For 8 crystals of the CdI2 type, the density, lattice parameter c, density of states near the Fermi level and volume per atom given here come from HSEsol calculations run in the unnamed plane-wave code.

| crystal | density (g/cm³) | c (Å) | DOS within 0.2 eV of the Fermi level (states/eV per atom) | volume per atom (Å³) |
|---|---|---|---|---|
| BaSi2 | 4.33 | 5.2961 | 0.22 | 24.7 |
| Ti2C | 4.65 | 4.8673 | 0.40 | 12.8 |
| Ti2N | 5.10 | 4.7239 | 0.73 | 11.9 |
| Zr2C | 6.34 | 5.4128 | 0.40 | 17.0 |
| Zr2N | 6.79 | 5.1883 | 0.64 | 16.0 |
| Hf2C | 12.60 | 5.2867 | 0.47 | 16.2 |
| Hf2N | 13.48 | 5.1373 | 0.55 | 15.2 |
| Ta2C | 15.31 | 4.9117 | 0.20 | 13.5 |

The densities span 4.33 g/cm³ (BaSi2) to 15.31 g/cm³ (Ta2C). The table gives no sign of a systematic relation between volume per atom and density.

Dividing the mean atomic mass by the volume per atom gives the density. For masses in u and volumes in Å³, the factor 1.6605 converts the result to g/cm³. In Ti2C 4.65 g/cm³, Zr2C 6.34 g/cm³, Hf2C 12.60 g/cm³, one element moves down its group and the density rises throughout. Zr2N and Hf2C have nearly the same volume per atom (16.0 Å³ and 16.2 Å³) but clearly different densities (6.79 g/cm³ and 12.60 g/cm³).